For 6 crystals that contain carbon, exciton binding energy and refractive index at 589 nm with excitons were calculated with HSE06+BSE in VASP 6.6.1, and the table gives the results. Structures come from an earlier relaxation with HSE06. Mean atomic mass needs no calculation and is derived from the formula.

| crystal | structure | mean atomic mass (u) | binding energy of the lowest direct exciton (eV) | refractive index at 589 nm, with excitons |
|---|---|---|---|---|
| Mg2C3 | Pnnm | 16.9 | 0.68 | 2.61 |
| SiC2N4 | Pn-3m | 15.4 | 2.04 | 1.74 |
| Li2CO3 | P6_3/mcm | 12.3 | 2.78 | 1.72 |
| CO2 | I-42d | 14.7 | 1.47 | 1.76 |
| CuCSN | R3m | 30.4 | 0.42 | 2.32 |
| Hf2CN4 | P-3m1 | 60.7 | 0.35 | 2.55 |

As a rule, though not in every case, the crystals with a higher mean atomic mass have a smaller exciton binding energy. An exception is SiC2N4. Its mean atomic mass, 15.4 u, is higher than that of CO2, 14.7 u, but its exciton binding energy, 2.04 eV, is larger than the 1.47 eV of CO2. Exciton binding energy ranges from 0.35 eV for Hf2CN4 to 2.78 eV for Li2CO3.